# Young's modulus, Debye temperature and volume per atom across a set of crystals that contain indium

I ran MACE-MPA-0 calculations in MACE 0.3.16 for 10 crystals that contain indium, and the table gives the resulting Young's modulus, Debye temperature and volume per atom.

| crystal | Young's modulus (GPa) | elastic Debye temperature (K) | volume per atom (Å³) |
|---|---|---|---|
| InBi (wurtzite) | 32.67 | 131.39 | 39.300 |
| AlInCoRu (P4mm) | 183.97 | 391.39 | 14.427 |
| In2SeS (P4/mmm) | 40.61 | 190.62 | 24.580 |
| AlGaIn2P4 (P-42m) | 98.87 | 359.73 | 23.645 |
| NaSrIn3P4 (P-43m) | 29.06 | 183.59 | 28.351 |
| Al2Ga2InP5 (Cm) | 105.04 | 403.87 | 21.910 |
| AlGaInSb2As (C2) | 60.82 | 234.02 | 29.618 |
| Ga3InSbP3 (R3m) | 85.50 | 308.36 | 24.400 |
| Sc2Al4GaInO12 (P1) | 194.81 | 627.01 | 11.422 |
| Sc3GaIn2N6 (R3) | 123.97 | 420.74 | 14.419 |

In terms of Debye temperature, Sc2Al4GaInO12 was at the top with 627.01 K and InBi at the bottom with 131.39 K. Crystals with a larger volume per atom mostly had a lower Debye temperature.

One exception was Al2Ga2InP5: its volume per atom was larger than that of AlInCoRu (21.910 Å³ against 14.427 Å³), yet its Debye temperature was higher (403.87 K against 391.39 K). Averaged over the 6 crystals that contain gallium, the Debye temperature was 392.29 K. For the others the mean was 224.25 K.